Below are volume per atom, band gap and effective electron mass for 15 crystals of space group C2. These are calculated values, obtained with PBEsol in VASP 6.6.1.

| crystal | volume per atom (Å³) | band gap (eV) | electron mass (mₑ) |
|---|---|---|---|
| HfSi4GeO12 | 14.15 | 4.74 | 0.597 |
| ScIn3Si4O14 | 11.92 | 3.18 | 0.409 |
| Ga3InB2P6 | 17.46 | 0.89 | 0.481 |
| MgGe3O7 | 11.17 | 2.80 | 0.298 |
| Ge3SnSe8 | 27.83 | 1.24 | 0.239 |
| Si2SnS6 | 22.91 | 1.45 | 0.452 |
| Zr2Zn2Cu3AgSe8 | 22.90 | 0.72 | 0.608 |
| Li4TaNb2BiO12 | 12.54 | 1.48 | 0.618 |
| Mg2ZnCdO4 | 10.42 | 1.83 | 0.238 |
| K6HS2Cl | 37.45 | 2.23 | 0.660 |
| HfMoO5 | 12.15 | 1.93 | 2.263 |
| ZrHfSn2Se8 | 30.30 | 0.84 | 0.633 |
| AlAgTeS | 24.74 | 0.94 | 0.171 |
| TaNbAl2S8 | 24.59 | 1.47 | 0.737 |
| Si3SO8 | 13.73 | 4.33 | 1.473 |

HfMoO5 and AlAgTeS mark the two ends of the effective electron mass range. The value is 2.263 mₑ for HfMoO5 and 0.171 mₑ for AlAgTeS. In this table the effective electron mass and the band gap show no clear relation. With 0.597 mₑ and 0.608 mₑ, the effective electron masses of HfSi4GeO12 and Zr2Zn2Cu3AgSe8 nearly match. Their band gaps, 4.74 eV and 0.72 eV, do not. The 3 crystals that contain hafnium have a mean effective electron mass of 1.164 mₑ. The others have a mean of 0.532 mₑ.